### Calculated density of states near the Fermi level and work function of films with (100) faces

The density of states near the Fermi level and work function in this table were calculated for 7 films with (100) faces with LDA. The calculations were run in GPAW. Structural relaxation had been done earlier, with r2SCAN.

| crystal | crystal structure | film | DOS within 0.2 eV of the Fermi level (states/eV per atom) | work function (eV) |
|---|---|---|---|---|
| PtGe(100) | Pnma | 11.5 Å | 0.35 | 5.1 |
| NiAs2(100) | Pnnm | 11.8 Å | 0.35 | 5.0 |
| GaSb(100) | I-4m2 | 10.9 Å | 0.37 | 4.6 |
| RuB2(100) | Pmmn | 5.7 Å | 0.37 | 5.3 |
| TlAuSe2(100) | I-4m2 | 9.2 Å | 0.41 | 4.9 |
| TiAl(100) | P4/nmm | 8.4 Å | 1.00 | 4.0 |
| V2In(100) | I4/mmm | 7.9 Å | 1.24 | 3.9 |

RuB2(100) shows the largest work function in the table (5.3 eV), while the smallest belongs to V2In(100) (3.9 eV). Where the density of states near the Fermi level is higher, the work function is mostly smaller. For RuB2(100) (density of states near the Fermi level 0.37 states/eV per atom, work function 5.3 eV) and NiAs2(100) (density of states near the Fermi level 0.35 states/eV per atom, work function 5.0 eV), the tendency fails: the higher density of states near the Fermi level belongs to RuB2(100), yet its work function is larger.